## Computed band gap and effective electron mass for crystals that contain silver

The table reports band gap and effective electron mass for 9 crystals that contain silver. These values were not measured but calculated, with PBE+D3 in CP2K. The crystal structures had previously been relaxed with PBE. It should be kept in mind that the mean atomic mass follows from the formula and is not a calculated result.

```
crystal      structure  mean atomic mass (u)  band gap (eV)  electron mass (mₑ)
Ag4I3Cl          Pm-3m                   106           0.39                0.30
KNaAg2Se2           Cm                    73           0.48                0.20
K2Na3Ag3Se4         Cm                    66           0.93                0.25
K2Na5AgSe4          Cm                    51           0.96                0.19
RbAg3O2          P-3m1                    74           1.27                1.48
Li2Ag2BrCl3       Pmm2                    52           2.03                0.37
Na2Ag2BrCl3       Pmm2                    56           2.14                0.34
ZnAgP2HO7          P-1                    29           2.60                0.47
K4NaAgCl6         Cmmm                    42           2.74                0.51
```

Values of the effective electron mass range from 0.19 mₑ for K2Na5AgSe4 to 1.48 mₑ for RbAg3O2. Crystals with a larger band gap tend to have a larger effective electron mass as well. One deviation is seen for K2Na5AgSe4 compared with Ag4I3Cl: the band gap is larger for K2Na5AgSe4 (0.96 eV) than for Ag4I3Cl (0.39 eV), whereas the effective electron mass of K2Na5AgSe4 (0.19 mₑ) is smaller than that of Ag4I3Cl (0.30 mₑ). For the remaining crystals the mean effective electron mass is 0.58 mₑ, whereas for the 3 crystals that contain selenium it is 0.21 mₑ.